Crystals of space group Pnma that contain oxygen: density and mean nearest-neighbour distance

For 7 crystals of space group Pnma that contain oxygen, the density and mean nearest-neighbour distance were calculated with PET-MAD-S 1.6+D3(BJ) using UPET 0.3.1, and the results are collected in the following table.

| crystal | density (g/cm³) | mean nearest-neighbour distance (Å) |
|---|---|---|
| CO2 | 1.7 | 1.159 |
| AsPO4 | 3.8 | 1.578 |
| KClO4 | 2.7 | 1.667 |
| CaSeO3 | 3.9 | 1.837 |
| SrHfO3 | 7.7 | 2.164 |
| LaLuO3 | 8.4 | 2.223 |
| LaYO3 | 6.1 | 2.273 |

The values of mean nearest-neighbour distance span the interval between CO2, at 1.159 Å, and LaYO3, at 2.273 Å. Crystals with a higher density tend to have a larger mean nearest-neighbour distance as well, although the relation is not strict. Not every pair follows this rule. With 3.8 g/cm³ against 2.7 g/cm³, AsPO4 has a higher density than KClO4, but its mean nearest-neighbour distance is smaller: 1.578 Å compared with 1.667 Å.